The minimum direct gaps in the following table are calculated values. They were obtained with PBE+D4 in CP2K for 6 crystals that contain zinc. Note the two steps: the structures were relaxed with r2SCAN, and the properties were calculated afterwards with a different method. You do not need a calculation for the mean atomic mass: it is determined by the formula alone.

| crystal | structure | mean atomic mass (u) | minimum direct gap (eV) |
|---|---|---|---|
| ZnCO3 | R-3c | 25 | 4.653 |
| CaZn3O4 | I-42m | 38 | 1.496 |
| MgZn3O4 | I-42m | 36 | 1.290 |
| ZnCS3 | R-3c | 35 | 1.070 |
| BaZnAsF | P4/nmm | 74 | 0.328 |
| Zn3CdO4 | I-42m | 47 | 0.278 |

The minimum direct gap ranges from 0.278 eV for Zn3CdO4 to 4.653 eV for ZnCO3. On the whole, the minimum direct gap falls as the mean atomic mass rises: where the mean atomic mass is higher, the minimum direct gap is mostly smaller. Not every pair fits. Take CaZn3O4 (mean atomic mass 38 u, minimum direct gap 1.496 eV) and ZnCS3 (mean atomic mass 35 u, minimum direct gap 1.070 eV): CaZn3O4 has the higher mean atomic mass, yet its minimum direct gap is larger.